Density of states near the Fermi level and distance to the site's neighbours of point defects in crystals that contain silver

This table covers 12 point defects in crystals that contain silver and gives density of states near the Fermi level and distance to the site's neighbours for each. The values come from PBEsol calculations run in VASP.

\begin{tabular}{lrrrr}
\hline
crystal & crystal structure & defect & DOS within 0.4 eV of the Fermi level (states/eV per atom) & mean distance to neighbours (Å) \\
\hline
BaAlAgH6 & F-43m & Zn-doped, cell of 36 atoms & 0.102 & 1.885 \\
AlCuAg & Imm2 & 20\% Cd & 0.228 & 2.877 \\
AgAu2 & Immm & 10\% Ga & 0.274 & 2.855 \\
Ag & fcc & 6.25\% Pt & 0.277 & 2.845 \\
Al5CuAg4 & P-6m2 & 25\% Cd & 0.295 & 3.016 \\
Ag2AuSn & P3m1 & 25\% Cd & 0.327 & 3.113 \\
Sc2TiAgN4 & P-6m2 & 25\% C & 0.367 & 2.188 \\
AgPt & R-3m & 25\% Li & 0.417 & 2.777 \\
SrAg2 & Imma & 25\% La & 0.503 & 3.501 \\
TiAg & P4/nmm & Pd-doped, cell of 32 atoms & 0.572 & 2.861 \\
Ag2Pt3 & C2/m & 12.5\% Cd & 0.824 & 2.822 \\
Cu4AgRh3 & P3m1 & 25\% Mn & 0.843 & 2.568 \\
\hline
\end{tabular}

The distance to the site's neighbours of SrAg2 with 25% La is the largest here, at 3.501 Å. That of Zn-doped BaAlAgH6 is the smallest, at 1.885 Å. Density of states near the Fermi level and distance to the site's neighbours show no clear relation in this table.